We report the density and mean nearest-neighbour distance of 9 crystals that contain germanium, calculated at the r2SCAN level with VASP. The mean atomic mass is not a calculated quantity but follows directly from the chemical formula. Calculations of this kind do not establish whether all of these crystals can be synthesised, and some exist only on paper.

```
crystal       structure  mean atomic mass (u)  density (g/cm³)  mean nearest-neighbour distance (Å)
GeSnSeS3           Ima2                 61.08            4.485                                 2.48
Si5Ge5Sn2            Cm                 61.75            4.380                                 2.44
SiGe6Sn5           P31m                 88.12            5.362                                 2.54
Pt4SiGe3           I4mm                128.29           13.587                                 2.48
Si3GeC2            C222                 30.15            3.756                                 2.01
Pd2SiGe            Pmma                 78.39            8.672                                 2.51
TaWMo2Si4Ge4       Imm2                 79.96            9.164                                 2.65
TaWSi2Ge2          F222                 94.37           10.441                                 2.54
GeTe           P6_3/mmc                100.11            4.973                                 2.92
```

- On the whole, the data show a positive tendency, with a higher mean atomic mass mostly found alongside a higher density.
- TaWMo2Si4Ge4 and GeTe run counter to this tendency. The density of TaWMo2Si4Ge4 (9.164 g/cm³) exceeds that of GeTe (4.973 g/cm³), whereas the mean atomic mass of TaWMo2Si4Ge4 (79.96 u) is lower than that of GeTe (100.11 u).
- GeTe has the heavier atoms yet the lower density, a result attributable to its volume per atom of 33.432 Å³, compared with 14.490 Å³ for TaWMo2Si4Ge4.
- Among the 3 crystals that contain tin, the mean density is 4.742 g/cm³. The remaining crystals have a mean of 8.432 g/cm³.